**Shear modulus and minimum direct gap of crystals of two elements**

For 14 crystals of two elements, this entry gives shear modulus and minimum direct gap as obtained from PBE calculations in VASP.

| crystal | structure | shear modulus (GPa) | minimum direct gap (eV) |
|---|---|---|---|
| CdSb2 | Pna2_1 | 14.6 | 0.55 |
| YN | rock salt | 120.9 | 0.60 |
| ZnO | zinc blende | 40.7 | 0.63 |
| Si3P4 | P6_3 | 33.8 | 0.64 |
| AlSb | wurtzite | 28.2 | 0.93 |
| InI | CsCl type | 6.0 | 1.25 |
| ZnS | P6_3mc | 32.9 | 2.05 |
| CdCl2 | I-42d | 2.0 | 3.35 |
| MgS | zinc blende | 19.9 | 3.38 |
| MgO | wurtzite | 48.0 | 3.41 |
| LiC | Immm | 28.5 | 3.56 |
| HfO2 | P4_2/nmc | 48.2 | 4.76 |
| CaCl2 | fluorite | 12.6 | 4.88 |
| KCl | CsCl type | 8.8 | 5.01 |

Across these crystals, minimum direct gaps and shear moduli vary without evident connection.